In this section we look at 10 crystals of space group Pnma, whose minimum direct gap and mean nearest-neighbour distance were calculated with WC in SIESTA and are given in the table below.

| crystal | minimum direct gap (eV) | mean nearest-neighbour distance (Å) |
|---|---|---|
| PbBr2 | 3.1 | 3.02 |
| PbCl2 | 3.7 | 2.91 |
| SnS | 0.7 | 2.66 |
| PbF2 | 4.4 | 2.48 |
| SrH2 | 3.8 | 2.45 |
| HfPbO3 | 2.6 | 2.18 |
| CaTiO3 | 2.4 | 2.03 |
| MgH2 | 3.2 | 1.99 |
| LiO | 2.8 | 1.77 |
| PbCO3 | 3.2 | 1.57 |

The mean nearest-neighbour distance ranges from 1.57 Å for PbCO3 up to 3.02 Å for PbBr2. The mean nearest-neighbour distance does not appear to follow the minimum direct gap in any clear way across this table. In the series PbF2 2.48 Å, PbCl2 2.91 Å, PbBr2 3.02 Å, only one element changes, moving down a group of the periodic table, and the mean nearest-neighbour distance rises at every step.